## Calculated density of states near the Fermi level, volume per atom and density, crystals that contain hydrogen

We calculate density of states near the Fermi level, volume per atom and density for 9 crystals that contain hydrogen with PBEsol, running GPAW 26.7.0, and list the results below. The column of mean atomic mass comes from the chemical formula alone.

| crystal | structure | mean atomic mass (u) | DOS within 0.2 eV of the Fermi level (states/eV per atom) | volume per atom (Å³) | density (g/cm³) |
|---|---|---|---|---|---|
| Hf2HC | R-3m | 92.50 | 0.48 | 12.01 | 12.79 |
| AuHgH3 | cubic perovskite | 80.12 | 0.40 | 11.29 | 11.78 |
| MnInH3 | R3m | 34.56 | 0.26 | 8.00 | 7.17 |
| SnH | P4_2/mmc | 59.86 | 0.29 | 15.64 | 6.36 |
| Zr2HF | P-4m2 | 50.61 | 0.47 | 14.02 | 6.00 |
| YGaH2S2 | Pmm2 | 37.46 | 0.36 | 13.67 | 4.55 |
| NiH3 | R-3c | 15.43 | 0.18 | 5.89 | 4.35 |
| Li4BiH4 | I4/m | 26.75 | 0.20 | 10.85 | 4.10 |
| BaAlCuH6 | F-43m | 25.99 | 0.08 | 11.43 | 3.77 |

The density of states near the Fermi level is highest for Hf2HC (0.48 states/eV per atom) and lowest for BaAlCuH6 (0.08 states/eV per atom). The mean atomic mass and the density of states near the Fermi level tend to rise together here: a higher mean atomic mass usually comes with a higher density of states near the Fermi level. AuHgH3 and Zr2HF do not fit the tendency. With the higher mean atomic mass (80.12 u against 50.61 u), AuHgH3 still has the lower density of states near the Fermi level (0.40 states/eV per atom against 0.47 states/eV per atom).